Distance to the site's neighbours and change in volume per atom across a set of point defects in crystals that contain nitrogen

Calculated with r2SCAN in GPAW 26.7.0, the distance to the site's neighbours and change in volume per atom of 16 point defects in crystals that contain nitrogen are collected in the table below.

| crystal | crystal structure | defect | mean distance to neighbours (Å) | change in volume (%) |
|---|---|---|---|---|
| NaNO2 | Imm2 | 25% C | 1.239 | 0.99 |
| Ga4P3N | Cm | 16.7% C | 2.030 | -6.35 |
| Si3Ge3N8 | C2 | Sb-doped, cell of 28 atoms | 2.073 | 3.39 |
| TiNb2Mo2N5 | P3m1 | 25% V | 2.118 | -1.37 |
| Ti2NbVN4 | Pmmm | 25% H | 2.141 | -1.90 |
| TaNbVN3 | Amm2 | 16.7% C | 2.166 | 0.80 |
| TaMo3N4 | P-6m2 | 25% C | 2.196 | 1.42 |
| InN | wurtzite | 25% C, −1.5% biaxial strain in the (0001) plane | 2.202 | 2.21 |
| HfTi3N4 | Cmmm | 25% O | 2.268 | 1.31 |
| Al2InN3 | P3m1 | 25% Pb | 2.354 | 12.17 |
| Al2Ga4P3N3 | P3m1 | S-doped, cell of 36 atoms | 2.364 | 0.51 |
| Y2Sc3N5 | Immm | 20% C | 2.375 | 2.43 |
| TiTaCN | R3m | 25% P | 2.394 | 7.05 |
| TaNbN2 | P-3m1 | 25% S | 2.508 | 10.01 |
| Zr3HfN4 | Cmmm | 25% P | 2.524 | 13.53 |
| ZrHf4NbN6 | P3m1 | 25% Pb | 3.117 | 13.27 |

Among these crystals, Zr3HfN4 with 25% P has the largest change in volume per atom, at 13.53 %, while Ga4P3N with 16.7% C has the smallest, at -6.35 %. Where the change in volume per atom is larger, the distance to the site's neighbours is usually larger too. An exception is Sb-doped Si3Ge3N8 against S-doped Al2Ga4P3N3: Sb-doped Si3Ge3N8 has the larger change in volume per atom of the two (3.39 % against 0.51 %), yet its distance to the site's neighbours of 2.073 Å is smaller than that of S-doped Al2Ga4P3N3 (2.364 Å). Of the entries, 3 contain hafnium, and their mean change in volume per atom is 9.37 %, compared with 2.41 % for the remaining crystals.